### A table of transverse speed of sound, minimum optical phonon frequency, Young's modulus and longitudinal speed of sound for crystals of three elements

I calculated the transverse speed of sound, minimum optical phonon frequency, Young's modulus and longitudinal speed of sound of 13 crystals of three elements with PBE+D3(BJ), using CP2K, and the values are collected below.

| crystal | transverse speed of sound (km/s) | min. optical phonon at Γ (cm⁻¹) | Young's modulus (GPa) | longitudinal speed of sound (km/s) |
|---|---|---|---|---|
| B2PN (P-4m2) | 8.294 | 416 | 500.05 | 12.7 |
| Al2PN (P-4m2) | 4.790 | 212 | 163.89 | 8.6 |
| Al4AsP3 (R3m) | 4.130 | 69 | 118.18 | 7.3 |
| Al4As3P (P-4m2) | 3.561 | 83 | 108.95 | 6.3 |
| K2BaS2 (P-3m1) | 2.225 | 84 | 36.27 | 4.0 |
| InAlSb2 (R3m) | 2.220 | 36 | 62.80 | 4.0 |
| GaInSb2 (R3m) | 2.061 | 41 | 59.54 | 3.7 |
| AlInSe3 (P6_3/mmc) | 2.047 | −88 | 58.41 | 4.2 |
| Cd6SeS5 (P-4m2) | 1.770 | 30 | 42.16 | 4.0 |
| CdHgS2 (P-4m2) | 1.549 | 31 | 40.42 | 3.6 |
| LaZnCu (Imm2) | 1.547 | 64 | 47.69 | 3.5 |
| CsPbBr3 (cubic perovskite) | 1.424 | 10 | 24.10 | 2.7 |
| Au2ICl (Amm2) | 1.042 | 56 | 24.96 | 2.1 |

The highest minimum optical phonon frequency I found is that of B2PN (416 cm⁻¹). The lowest minimum optical phonon frequency is that of AlInSe3 (−88 cm⁻¹). In general, where the minimum optical phonon frequency is higher, the transverse speed of sound tends to be higher too. An exception to this tendency: Au2ICl has a minimum optical phonon frequency of 56 cm⁻¹, above the −88 cm⁻¹ of AlInSe3, but its transverse speed of sound (1.042 km/s) is lower than that of AlInSe3 (2.047 km/s). Taking the 4 crystals that contain phosphorus separately, I get a mean minimum optical phonon frequency of 195 cm⁻¹. The other crystals average 29 cm⁻¹.

The phonon frequencies below include negative values where the frequency is imaginary. For those structures, this form is not stable.